**Computed surface energy and mean nearest-neighbour distance of selected films with (001) faces**

Below are the surface energy and mean nearest-neighbour distance of 11 films with (001) faces. They were calculated, not measured. The method was CHGNet 0.3.0, and the program was the chgnet package.

<table>
<tr><th>crystal</th><th>crystal structure</th><th>film</th><th>surface energy (J/m²)</th><th>mean nearest-neighbour distance (Å)</th></tr>
<tr><td>PbS(001)</td><td>rock salt</td><td>15.1 Å</td><td>0.10</td><td>2.9074</td></tr>
<tr><td>MnGaGe(001)</td><td>P4/nmm</td><td>5.9 Å</td><td>0.18</td><td>2.5270</td></tr>
<tr><td>Hf2S3O(001)</td><td>P2_1</td><td>6.6 Å</td><td>0.49</td><td>2.2390</td></tr>
<tr><td>ScN(001)</td><td>rock salt</td><td>13.6 Å</td><td>0.71</td><td>2.2022</td></tr>
<tr><td>CoS2(001)</td><td>Pa-3</td><td>8.1 Å</td><td>0.47</td><td>2.1658</td></tr>
<tr><td>Hf2TiN3(001)</td><td>Immm</td><td>9.4 Å</td><td>1.24</td><td>2.1390</td></tr>
<tr><td>NaMoF6(001)</td><td>Fm-3m</td><td>8.3 Å</td><td>0.09</td><td>1.9578</td></tr>
<tr><td>FeB(001)</td><td>Pnma</td><td>4.0 Å</td><td>1.87</td><td>1.8913</td></tr>
<tr><td>TiGeO4(001)</td><td>P2_1/c</td><td>7.4 Å</td><td>0.82</td><td>1.8562</td></tr>
<tr><td>VO2(001)</td><td>rutile</td><td>7.1 Å</td><td>0.93</td><td>1.8338</td></tr>
<tr><td>SiO2(001)</td><td>rutile</td><td>4.0 Å</td><td>2.41</td><td>1.6676</td></tr>
</table>

In most pairs of crystals, the one with the higher surface energy has the smaller mean nearest-neighbour distance. Hf2S3O(001) and NaMoF6(001) go against this tendency. Hf2S3O(001) has the higher surface energy, 0.49 J/m² against 0.09 J/m². Yet its mean nearest-neighbour distance is larger, 2.2390 Å against 1.9578 Å. The mean surface energy is 0.35 J/m² for the 3 crystals that contain sulfur. For the rest it is 1.03 J/m². No crystal in the table exceeds the surface energy of SiO2(001), which is 2.41 J/m². None falls below that of NaMoF6(001), which is 0.09 J/m².